Volume per atom, net spin moment per atom outside the frozen 4f shells and formation energy of crystals of space group C2/m

Here we look at 9 crystals of space group C2/m. For each of them the table gives the volume per atom, net spin moment per atom outside the frozen 4f shells and formation energy, calculated with PBE in VASP.

| crystal | volume per atom (Å³) | net moment per atom, without frozen 4f (μB) | formation energy (eV/atom) |
|---|---|---|---|
| Pr2Ni5B4 | 12.59 | 0.000 | −0.456 |
| Dy8Fe5C12 | 14.21 | 0.232 | −0.210 |
| DyCo3As2 | 14.54 | 0.012 | −0.623 |
| Nd7Fe4B9 | 17.98 | 0.046 | −0.006 |
| Tb6Ga15In2Co5 | 18.02 | 0.028 | −0.448 |
| Tb2CoSi2 | 19.03 | 0.000 | −0.749 |
| Ho4InNi2Ge4 | 19.76 | 0.000 | −0.780 |
| Dy2CoGe2 | 19.80 | 0.000 | −0.752 |
| SmDyCrSi2 | 20.67 | 0.000 | −0.553 |

If we compare the net spin moment per atom outside the frozen 4f shells with the formation energy, we see a general tendency for a larger net spin moment per atom outside the frozen 4f shells to come with a higher formation energy. DyCo3As2 and Pr2Ni5B4 are one example that goes against this tendency. DyCo3As2 has the larger net spin moment per atom outside the frozen 4f shells (0.012 μB against 0.000 μB), but its formation energy is lower: −0.623 eV/atom against −0.456 eV/atom. Among the crystals in the table, Nd7Fe4B9 has the highest formation energy (−0.006 eV/atom), and Ho4InNi2Ge4 has the lowest formation energy (−0.780 eV/atom).